**Computed minimum direct gaps for crystals of space group P6_3/mmc**

Using PW91 as implemented in SIESTA, we computed the minimum direct gaps of 8 crystals of space group P6_3/mmc. The table below summarizes these values. The crystal structures used here had been relaxed beforehand with a different method, PBEsol. The mean atomic mass is included for reference and is obtained from the formula alone, not from the calculations.

```
crystal     mean atomic mass (u)  minimum direct gap (eV)
Rb3Sb                       94.5                    0.353
RhAgO2                      60.7                    0.718
Si                          28.1                    1.068
Na2S                        26.0                    1.795
Rb2S                        67.7                    2.158
Cs2S                        99.3                    2.455
Ba3Nb2PbO9                  63.3                    2.881
Ba3SrNb2O9                  55.3                    3.399
```

The largest minimum direct gap in the table belongs to Ba3SrNb2O9 (3.399 eV), and the smallest belongs to Rb3Sb (0.353 eV). No clear connection between the mean atomic mass and the minimum direct gap emerges from these values.